Computed transverse speed of sound and band gap for crystals of space group Cm that contain arsenic

For 10 crystals of space group Cm that contain arsenic, the table gives the transverse speed of sound and band gap as PBEsol calculations in GPAW 26.7.0 yield them. The mean atomic mass in the table follows from the formula and not from the calculations.

```
crystal       transverse speed of sound (km/s)  band gap (eV)  mean atomic mass (u)
HfMoAs4                                  3.125            0.0                 95.69
In3SbAsP                                 2.189            0.0                 95.35
GaIn3Sb2As2                              2.113            0.0                100.94
In4AsP3                                  2.471            0.4                 78.39
Mg6BiAs3                                 2.162            0.4                 57.96
Al6As5P                                  3.398            1.3                 47.29
Al6AsP5                                  4.139            1.4                 32.64
Al2InAsP2                                3.233            1.4                 50.94
Zn3Al3As2PS3                             3.198            1.4                 46.17
Zn3Al3AsP2S3                             3.351            1.7                 42.51
```

Of all entries, Al6AsP5 shows the highest transverse speed of sound (4.139 km/s), while GaIn3Sb2As2 shows the lowest (2.113 km/s). A higher mean atomic mass usually goes with a lower transverse speed of sound, although the trend is not strict. Compare HfMoAs4 with Mg6BiAs3: the mean atomic mass of HfMoAs4, 95.69 u, exceeds that of Mg6BiAs3, 57.96 u, yet the transverse speed of sound of HfMoAs4, 3.125 km/s, is higher than the 2.162 km/s of Mg6BiAs3. The 5 crystals that contain aluminium have a mean transverse speed of sound of 3.464 km/s, the others one of 2.412 km/s.